### Calculated work function, surface energy and mean nearest-neighbour distance of films with (10-10) faces

Here we collect 11 films with (10-10) faces. For each one the table gives the work function, surface energy and mean nearest-neighbour distance, calculated with PBE using VASP.

```
crystal         crystal structure    film  work function (eV)  surface energy (J/m²)  mean nearest-neighbour distance (Å)
MgAl(10-10)                  R-3m   4.4 Å                 3.9                   0.79                                2.886
Ru(10-10)                     hcp   7.1 Å                 4.8                   2.94                                2.624
Mg2Zn(10-10)                P-62m   9.3 Å                 3.6                   0.68                                2.801
Al2InN3(10-10)              P-3m1  10.5 Å                 4.5                   2.68                                1.968
Re2N(10-10)              P6_3/mmc   5.0 Å                 4.9                   1.65                                2.101
Ag(10-10)                P6_3/mmc   7.6 Å                 4.5                   0.76                                2.887
Pt(10-10)                     hcp   4.8 Å                 5.6                   1.33                                2.755
Re(10-10)                P6_3/mmc   9.6 Å                 4.9                   2.89                                2.679
AgAu(10-10)                  R-3m   4.2 Å                 4.8                   0.79                                2.848
ScInN2(10-10)                R-3m   4.7 Å                 4.4                   2.35                                2.094
Al(10-10)                P6_3/mmc   7.4 Å                 4.1                   0.83                                2.839
```

Crystals with a larger mean nearest-neighbour distance tend to have a lower surface energy, though not in every case. The tendency does not hold for MgAl(10-10) and Mg2Zn(10-10). The mean nearest-neighbour distance of MgAl(10-10) is 2.886 Å and that of Mg2Zn(10-10) is 2.801 Å, but the surface energy of MgAl(10-10) (0.79 J/m²) is higher than that of Mg2Zn(10-10) (0.68 J/m²). Ru(10-10) is also an exception when compared with Al2InN3(10-10). Its mean nearest-neighbour distance is larger, 2.624 Å compared with 1.968 Å, while its surface energy is higher, 2.94 J/m² compared with 2.68 J/m².